This table holds calculated work function, mean nearest-neighbour distance and density of states near the Fermi level for 10 films with (100) faces. The calculations used PBE and were run in VASP.

| crystal | crystal structure | film | work function (eV) | mean nearest-neighbour distance (Å) | DOS within 0.2 eV of the Fermi level (states/eV per atom) |
|---|---|---|---|---|---|
| BaCa2Si3(100) | – | 8 Å, Ca at the surface | 3.52 | 2.824 | 0.672 |
| Ta2WMo3(100) | – | 10 Å, W at the surface | 3.93 | 2.673 | 1.422 |
| TaMo(100) | Cmmm | 4.9 Å | 3.75 | 2.655 | 1.540 |
| NbMoSi4(100) | Cmmm | 4.6 Å | 4.23 | 2.519 | 0.680 |
| AlNiCu(100) | Imm2 | 4.1 Å | 4.39 | 2.485 | 0.861 |
| NiCu2(100) | C2/m | 15.2 Å | 4.41 | 2.478 | 0.860 |
| Ni5Ag2(100) | C2/m | 15.3 Å | 4.71 | 2.470 | 1.378 |
| HfTiMo2Si4(100) | – | 8 Å, Hf at the surface | 4.01 | 2.462 | 0.611 |
| FeNi6(100) | C2/m | 12.4 Å | 4.67 | 2.453 | 1.345 |
| NiPdGe(100) | P4/nmm | 5.5 Å | 4.57 | 2.411 | 0.515 |

Ni5Ag2(100) has the largest work function in the table, at 4.71 eV. BaCa2Si3(100) has the smallest, at 3.52 eV. In most cases, the crystal with the larger work function has the smaller mean nearest-neighbour distance. Compare AlNiCu(100) with HfTiMo2Si4(100). The work function is 4.39 eV for AlNiCu(100) and 4.01 eV for HfTiMo2Si4(100). The mean nearest-neighbour distance is 2.485 Å for AlNiCu(100) and 2.462 Å for HfTiMo2Si4(100), so AlNiCu(100) has the larger mean nearest-neighbour distance despite its larger work function.